For 10 crystals that contain gallium, the density and mean nearest-neighbour distance below were calculated with PBE in VASP 6.6.1. PBE usually gives volumes slightly larger than measured, and so densities slightly too low.

```
crystal,structure,density (g/cm³),mean nearest-neighbour distance (Å)
Hf8AlGa3,P422,11.542,2.791
Ga2Au,I4/mcm,9.990,2.648
GaIn4N5,R-3m,8.027,2.301
GaBBi2,P3m1,7.676,2.509
YGaSn,P-62m,6.468,2.821
GaIn,I-4m2,6.305,2.932
VGaCu4Se8,C2,5.178,2.353
Ga2SbP,R3m,4.790,2.466
Rb3GaP2,C2/c,2.549,2.817
Al2GaCl9,P-3m1,2.319,2.351
```

The highest density belongs to Hf8AlGa3, at 11.542 g/cm³, and the lowest density to Al2GaCl9, at 2.319 g/cm³. In this table, density and mean nearest-neighbour distance show no clear relation.